Please find below the mean nearest-neighbour distance and c-axis lattice thermal conductivity at 300 K of 8 crystals that contain gallium, which I calculated with PET-OMAD-S+D3(BJ) in UPET.

```
crystal	mean nearest-neighbour distance (Å)	c-axis lattice thermal conductivity at 300 K (W/(m K))
Al2GaN3 (P3m1)	1.8902	91
Al2GaInN4 (I-42m)	1.9336	54
GaAlP2 (P3m1)	2.3384	38
Al2GaP3 (P3m1)	2.3420	34
Al5GaP6 (P-4m2)	2.3460	33
AlGaIn4As6 (P3m1)	2.5204	8
Sc2Ga3InN6 (P-3m1)	2.1532	7
AlGaIn2Sb4 (R3m)	2.6801	7
```

The largest mean nearest-neighbour distance belongs to AlGaIn2Sb4 (2.6801 Å), and the smallest mean nearest-neighbour distance to Al2GaN3 (1.8902 Å). There is a general tendency for the c-axis lattice thermal conductivity at 300 K to be lower where the mean nearest-neighbour distance is larger. An exception can be seen in Al5GaP6, whose mean nearest-neighbour distance (2.3460 Å) is larger than that of Sc2Ga3InN6 (2.1532 Å), while its c-axis lattice thermal conductivity at 300 K (33 W/(m K)) is higher than that of Sc2Ga3InN6 (7 W/(m K)).